What follows is a set of 17 crystals of four elements, with the Young's modulus, Poisson's ratio, transverse speed of sound and bulk modulus of each worked out by calculation with MACE-MPA-0 in MACE 0.3.16.

| crystal | structure | Young's modulus (GPa) | Poisson's ratio | transverse speed of sound (km/s) | bulk modulus (GPa) |
|---|---|---|---|---|---|
| Zn2Hg2PbS5 | Imm2 | 32.95 | 0.3764 | 1.418 | 44.4 |
| Rb3KSn2I12 | P1 | 6.30 | 0.3756 | 0.745 | 8.4 |
| NaLiAl2S4 | C222_1 | 32.56 | 0.3548 | 2.469 | 37.4 |
| ScTaGe2O6 | Amm2 | 82.99 | 0.3518 | 2.343 | 93.3 |
| Sr2CrMoO8 | I-4m2 | 49.40 | 0.3488 | 2.229 | 54.5 |
| LaSc2BO6 | R32 | 106.16 | 0.3469 | 2.949 | 115.5 |
| BaSrI2O | Ima2 | 24.46 | 0.3429 | 1.396 | 26.0 |
| SrCaC2O6 | R-3 | 71.52 | 0.3254 | 2.992 | 68.3 |
| Ba2TaRuO6 | Fm-3m | 181.62 | 0.3137 | 2.970 | 162.5 |
| Ba3SrCu4O8 | Cm | 94.55 | 0.3072 | 2.551 | 81.7 |
| CaMgSn2O6 | R3 | 162.56 | 0.2900 | 3.477 | 129.0 |
| AlGaSbP | Pmm2 | 85.56 | 0.2830 | 2.827 | 65.7 |
| Zr2HfVN4 | Cmmm | 301.48 | 0.2755 | 3.724 | 223.9 |
| SrMgTi2O6 | Fm-3m | 244.32 | 0.2746 | 4.741 | 180.7 |
| Mg2InTlH6 | P4/mmm | 56.14 | 0.2627 | 2.129 | 39.4 |
| Ba3Zr2SnO9 | P-3m1 | 209.90 | 0.2552 | 3.653 | 142.9 |
| K2TaAsO6 | Fm-3m | 293.38 | 0.1961 | 4.513 | 160.9 |

Zr2HfVN4 has the highest Young's modulus in the table, 301.48 GPa, and Rb3KSn2I12 the lowest Young's modulus, 6.30 GPa. As a loose trend, the bulk modulus is higher in those crystals whose Young's modulus is higher. The comparison of Ba3SrCu4O8 with ScTaGe2O6 goes against the trend. With 94.55 GPa to 82.99 GPa, Ba3SrCu4O8 has the higher Young's modulus, but with 81.7 GPa to 93.3 GPa, its bulk modulus is the lower of the two.